Data set of band gap and mean nearest-neighbour distance for crystals of space group Amm2

This data set lists the band gap and mean nearest-neighbour distance of 11 crystals of space group Amm2, all calculated with PW91 in VASP.

| crystal | band gap (eV) | mean nearest-neighbour distance (Å) |
|---|---|---|
| Zr3Co2WSi3 | 0.000 | 2.5261 |
| KTaO3 | 2.106 | 2.1732 |
| KNbO3 | 1.994 | 2.0989 |
| KScHf2O6 | 3.410 | 2.0955 |
| Pb7C | 0.000 | 2.7342 |
| PbTiO3 | 2.113 | 1.9878 |
| NbWSi3Ge | 0.000 | 2.6758 |
| BaTiO3 | 2.236 | 2.0723 |
| SiGe7 | 0.000 | 2.4683 |
| SnPbO3 | 0.899 | 2.1268 |
| TiSnPb2O6 | 1.727 | 2.0392 |

Pb7C has the largest mean nearest-neighbour distance in this set, 2.7342 Å, while PbTiO3 has the smallest, 1.9878 Å. Crystals with a larger band gap mostly have a smaller mean nearest-neighbour distance, though not in every case. KTaO3 and TiSnPb2O6 go against this tendency. The band gap of KTaO3 (2.106 eV) is larger than that of TiSnPb2O6 (1.727 eV), yet its mean nearest-neighbour distance (2.1732 Å) is larger than the mean nearest-neighbour distance of TiSnPb2O6 (2.0392 Å). The same kind of exception appears for KScHf2O6 and PbTiO3. Although KScHf2O6 has the larger band gap, with 3.410 eV against 2.113 eV, the mean nearest-neighbour distance of KScHf2O6 is larger, at 2.0955 Å compared with 1.9878 Å for PbTiO3.

It is common for PW91 to give band gaps that are smaller than those found in measurements.